**Formation energy, volume per atom, maximum zone-centre phonon frequency without LO shift and minimum optical phonon frequency across a set of crystals that contain barium**

We calculated the formation energy, volume per atom, maximum zone-centre phonon frequency without LO shift and minimum optical phonon frequency of 16 crystals that contain barium with MACE-MPA-0, running the calculations in MACE. The table gathers the results.

```
crystal,structure,formation energy (eV/atom),volume per atom (Å³),"max. phonon at Γ, no LO shift (cm⁻¹)",min. optical phonon at Γ (cm⁻¹)
BaRu3Pb2O9,P4/mmm,-1.3241,13.042,595.59,-34.0
Ba4SrZr5O15,Cmmm,-3.3744,15.293,752.52,-71.1
BaCd3S4,Pm-3m,-0.7266,24.518,306.86,-73.4
BaZr2PbO6,I4mm,-2.9812,15.338,756.78,-38.5
Ba2AlOsS6,Fm-3m,-0.9531,21.981,359.74,-133.4
Ba2CuSb2O6,I4/mmm,-1.6596,17.246,692.08,-317.6
BaSrHfTaO6,F-43m,-3.2478,14.155,696.37,-56.2
BaCuO2,Cmmm,-1.6731,16.031,474.20,61.0
BaTi2SnO6,P4/mmm,-2.7839,12.752,648.10,-188.9
Ba2ZrHfP4,P4mm,-1.0350,29.146,361.54,44.4
Ba2HfO4,I4/mmm,-3.2954,17.161,522.01,77.1
Ba2HgGeO5,Pmm2,-1.8175,18.061,737.93,-292.7
Ba3IrO6,C2/m,-2.1103,17.532,657.04,65.9
BaSrHfTiO6,P4/mmm,-3.3789,13.652,770.80,-252.5
BaMgSn2O6,P4/mmm,-1.9595,13.748,762.25,-221.8
Ba3Ta2SnO9,P6_3/mmc,-2.8449,16.951,793.07,-119.7
```

Start by finding the ends of the range. BaCd3S4 has the highest formation energy in the table, -0.7266 eV/atom, and BaSrHfTiO6 has the lowest formation energy, -3.3789 eV/atom. As a rough rule, crystals with a higher maximum zone-centre phonon frequency without LO shift tend to have a lower formation energy. Ba2HgGeO5 and Ba2HfO4 run against this tendency. Ba2HgGeO5 has the higher maximum zone-centre phonon frequency without LO shift of the two (737.93 cm⁻¹ and 522.01 cm⁻¹), while its formation energy is higher (-1.8175 eV/atom and -3.2954 eV/atom). For Ba2CuSb2O6, the maximum zone-centre phonon frequency without LO shift is 692.08 cm⁻¹ and the formation energy is -1.6596 eV/atom. For BaSrHfTaO6, the maximum zone-centre phonon frequency without LO shift is 696.37 cm⁻¹, close to that of Ba2CuSb2O6, but the formation energy is -3.2478 eV/atom. When you read this table, keep in mind that any phonon frequency listed as negative is really an imaginary frequency. If one appears, the structure is not stable in the form given here.